The following table holds the densities of 15 crystals that contain tin. The values come from calculations in VASP 6.6.1 with r2SCAN. The column of mean atomic mass is derived from the formula alone.

\begin{tabular}{lrrr}
\hline
crystal & structure & density (g/cm³) & mean atomic mass (u) \\
\hline
Ag3AuSn4 & Pmma & 8.938 & 124.4 \\
SrSn2Sb2 & P-3m1 & 5.550 & 113.7 \\
Zn2Cd2SnTe5 & Cm & 5.486 & 111.2 \\
GeSn14C & F-43m & 5.720 & 109.2 \\
PtSnSe4 & P2/m & 7.123 & 104.9 \\
CoAgSn2 & P-3m1 & 8.550 & 101.1 \\
Cs2GeSnBr6 & P4/mmm & 4.222 & 93.7 \\
Si3GeSn6 & Cm & 5.006 & 86.9 \\
ZnSnSbP & Pmm2 & 5.215 & 84.2 \\
ZnCu2SnSe3S & P1 & 5.414 & 72.5 \\
BaSrSn2S6 & Imm2 & 4.362 & 65.5 \\
Li2MgSnSe3S & Pc & 3.547 & 53.2 \\
Si3Ge2SnC2 & Cmm2 & 4.748 & 46.5 \\
TiSnO4 & Cmmm & 5.643 & 38.4 \\
Si5SnC6 & Pm & 4.096 & 27.6 \\
\hline
\end{tabular}

Ag3AuSn4 shows the highest density in the table, 8.938 g/cm³. The lowest density, 3.547 g/cm³, belongs to Li2MgSnSe3S. Ordering the crystals by density shows that the mean atomic mass is generally higher where the density is higher. TiSnO4 and Cs2GeSnBr6 depart from this tendency. The density of TiSnO4 is higher (5.643 g/cm³ against 4.222 g/cm³), but its mean atomic mass is lower (38.4 u against 93.7 u). Although the atoms of Cs2GeSnBr6 are heavier than those of TiSnO4, Cs2GeSnBr6 is the less dense crystal. The reason is the volume per atom, 36.834 Å³ for Cs2GeSnBr6 and 11.308 Å³ for TiSnO4. Density is mean atomic mass divided by this volume.